# Summary of maximum zone-centre phonon frequency without LO shift and lattice parameter a in crystals of space group P2_13 that contain platinum

Using VASP 6.6.1 with PBEsol, we computed the maximum zone-centre phonon frequency without LO shift and lattice parameter a of 6 crystals of space group P2_13 that contain platinum. The table summarizes the results.

```
crystal  max. phonon at Γ, no LO shift (cm⁻¹)   a (Å)
PtBiSe                                 176.88  6.4470
CaPt                                   227.70  5.5082
PtSi                                   308.26  4.8999
MgPt                                   339.75  5.0275
GaPt                                   228.83  4.9035
AlPt                                   346.51  4.8682
```

Broadly, a higher maximum zone-centre phonon frequency without LO shift goes with a smaller lattice parameter a in this set. Compare MgPt and PtSi: MgPt has the higher maximum zone-centre phonon frequency without LO shift, 339.75 cm⁻¹ against 308.26 cm⁻¹, yet its lattice parameter a of 5.0275 Å is larger than the 4.8999 Å found for PtSi.